Results for crystals of space group R3: band gaps

Calculated quantities: band gaps. Set: 15 crystals of space group R3. Method: PW91. Program: VASP 6.6.1. Atomic positions and cell parameters were taken from a preceding PBEsol relaxation. The mean atomic mass is not a calculated result. It follows directly from the chemical formula.

| crystal | band gap (eV) | mean atomic mass (u) |
|---|---|---|
| MgZnSi2O6 | 4.672 | 24.18 |
| MgZnGe2O6 | 3.055 | 33.09 |
| Ti2FeRuO6 | 0.602 | 34.86 |
| Ti2ZnCdO6 | 3.084 | 36.95 |
| Mg2Zn3CdO6 | 1.312 | 37.76 |
| MgZnSn2O6 | 2.054 | 42.31 |
| MgZn3Cd2O6 | 0.725 | 45.10 |
| MgHf2ZnO6 | 4.554 | 54.27 |
| NaLiBi2O6 | 0.694 | 54.39 |
| KLiBi2O6 | 0.344 | 56.00 |
| Mg4Si3GeSe12 | 0.310 | 60.09 |
| Mg2SiGeSe6 | 0.258 | 62.32 |
| Mg4SiGe3Se12 | 0.205 | 64.54 |
| CsLiBi2O6 | 0.000 | 65.38 |
| MnGa3Co3Pb | 0.000 | 81.01 |

Series with one element varied down a group: MgZnSi2O6 4.672 eV, MgZnGe2O6 3.055 eV, MgZnSn2O6 2.054 eV. The band gap decreases at each step. Mean atomic mass and band gap tend to move in opposite directions in this table. MgHf2ZnO6 and Ti2FeRuO6 deviate from this tendency. MgHf2ZnO6 has the higher mean atomic mass of the two (54.27 u against 34.86 u), yet its band gap is larger than that of Ti2FeRuO6 (4.554 eV against 0.602 eV). MgHf2ZnO6 and NaLiBi2O6 have nearly the same mean atomic mass (54.27 u and 54.39 u) but clearly different band gaps (4.554 eV and 0.694 eV). With PW91, calculated band gaps usually fall below the measured values.